## Surface energy, mean nearest-neighbour distance, electron affinity and ionisation energy across films with (100) faces

The table below covers 10 films with (100) faces and gives the surface energy, mean nearest-neighbour distance, electron affinity and ionisation energy of each. r2SCAN calculations in VASP 6.6.1 supply every value.

```
crystal,crystal structure,film,surface energy (J/m²),mean nearest-neighbour distance (Å),electron affinity (eV),ionisation energy (eV)
HfO2(100),I4_1/amd,8.0 Å,1.2,1.981,2.21,6.997
SiO2(100),I4_1/amd,5.3 Å,1.4,1.679,2.27,7.116
KMgBi(100),P4/nmm,9.7 Å,0.4,3.114,2.63,3.526
ThSO(100),P4/nmm,3.9 Å,0.7,2.470,3.06,6.802
InI(100),Cmcm,9.5 Å,0.1,3.192,3.37,5.409
Ga2In3P5(100),I-4m2,4.0 Å,0.6,2.387,3.84,5.521
ZrSeO(100),P4/nmm,7.3 Å,1.0,2.338,3.89,5.372
Al4GaSb5(100),Imm2,6.5 Å,0.7,2.662,4.81,5.081
NbVO4(100),P-42_1m,7.0 Å,1.3,1.887,4.95,5.637
ZrGeO4(100),Cmmm,6.5 Å,0.8,1.885,6.05,8.300
```

As a rule, though not without exceptions, the surface energy is lower where the mean nearest-neighbour distance is larger. Compare HfO2(100) with ZrGeO4(100): HfO2(100) has a larger mean nearest-neighbour distance (1.981 Å against 1.885 Å), and still its surface energy is higher (1.2 J/m² against 0.8 J/m²).